Here you find 9 point defects in crystals that contain chlorine with their maximum atomic spin moment and change in volume per atom, each calculated with PBE in SIESTA.

```json
[
  {"crystal": "Li6CoCl8", "crystal structure": "Fm-3m", "defect": "Mg-doped, cell of 30 atoms", "max. spin moment of an atom (μB)": 2.20, "change in volume (%)": 0.4},
  {"crystal": "Li4FeCuCl8", "crystal structure": "C2/m", "defect": "Zn-doped, cell of 28 atoms", "max. spin moment of an atom (μB)": 3.69, "change in volume (%)": 0.6},
  {"crystal": "K5Br2Cl3", "crystal structure": "C2/m", "defect": "16.7% S", "max. spin moment of an atom (μB)": 0.91, "change in volume (%)": 0.7},
  {"crystal": "K6BrCl5", "crystal structure": "C2/m", "defect": "10% S", "max. spin moment of an atom (μB)": 0.84, "change in volume (%)": 0.8},
  {"crystal": "Li3ClO", "crystal structure": "Pm-3m", "defect": "Se-doped, cell of 40 atoms", "max. spin moment of an atom (μB)": 0.34, "change in volume (%)": 1.1},
  {"crystal": "SrCl2", "crystal structure": "fluorite", "defect": "12.5% Se", "max. spin moment of an atom (μB)": 0.73, "change in volume (%)": 2.3},
  {"crystal": "NaLiCl2O8", "crystal structure": "Amm2", "defect": "Se-doped, cell of 24 atoms", "max. spin moment of an atom (μB)": 0.20, "change in volume (%)": 4.4},
  {"crystal": "CdHClO", "crystal structure": "P6_3mc", "defect": "P-doped, cell of 32 atoms", "max. spin moment of an atom (μB)": 0.52, "change in volume (%)": 5.5},
  {"crystal": "Na3ClO", "crystal structure": "Pm-3m", "defect": "12.5% P", "max. spin moment of an atom (μB)": 0.63, "change in volume (%)": 7.8}
]
```

In general, a larger change in volume per atom goes with a smaller maximum atomic spin moment in this table. Compare Na3ClO with 12.5% P and Se-doped Li3ClO: the change in volume per atom is 7.8 % for Na3ClO with 12.5% P and 1.1 % for Se-doped Li3ClO, while the maximum atomic spin moment is 0.63 μB and 0.34 μB. So Na3ClO with 12.5% P has the larger change in volume per atom but a larger maximum atomic spin moment.